### Crystals of three elements: computed longitudinal speed of sound, Poisson's ratio and mean nearest-neighbour distance

The calculations covered 13 crystals of three elements. They were done in MACE with MACE-MPA-0. The table records the longitudinal speed of sound, Poisson's ratio and mean nearest-neighbour distance for each.

| crystal | structure | longitudinal speed of sound (km/s) | Poisson's ratio | mean nearest-neighbour distance (Å) |
|---|---|---|---|---|
| Ni6Sn2B | P-62m | 4.7 | 0.38 | 2.28 |
| TlCuS2 | P-4m2 | 3.5 | 0.35 | 2.40 |
| LuVHg | I4mm | 2.9 | 0.27 | 2.98 |
| GaIn2N3 | Immm | 6.2 | 0.27 | 2.23 |
| LiAuGe | P6_3/mmc | 3.4 | 0.36 | 2.70 |
| Mg3ZnSe4 | C2/m | 5.0 | 0.25 | 2.72 |
| FeSiPb | Ima2 | 3.8 | 0.33 | 2.61 |
| Y3TiO6 | P-62m | 5.6 | 0.37 | 2.06 |
| IrWO4 | I4_1md | 5.6 | 0.36 | 2.01 |
| Mg5Te4S | R3m | 4.1 | 0.35 | 2.71 |
| Zr5WN6 | C2/m | 6.9 | 0.32 | 2.25 |
| Sc3TlN | Pm-3m | 5.6 | 0.19 | 2.43 |
| SiAs2O7 | P2_1/c | 6.9 | 0.26 | 1.72 |

The mean nearest-neighbour distance was almost equal for TlCuS2 (2.40 Å) and Sc3TlN (2.43 Å). The longitudinal speed of sound was not: 3.5 km/s and 5.6 km/s. A larger mean nearest-neighbour distance generally went with a lower longitudinal speed of sound. This was a tendency, not a strict rule. Compare Mg3ZnSe4 with TlCuS2. The mean nearest-neighbour distance of Mg3ZnSe4 was 2.72 Å, that of TlCuS2 was 2.40 Å. The longitudinal speed of sound came to 5.0 km/s and 3.5 km/s. So the longitudinal speed of sound of Mg3ZnSe4 was higher, against the tendency.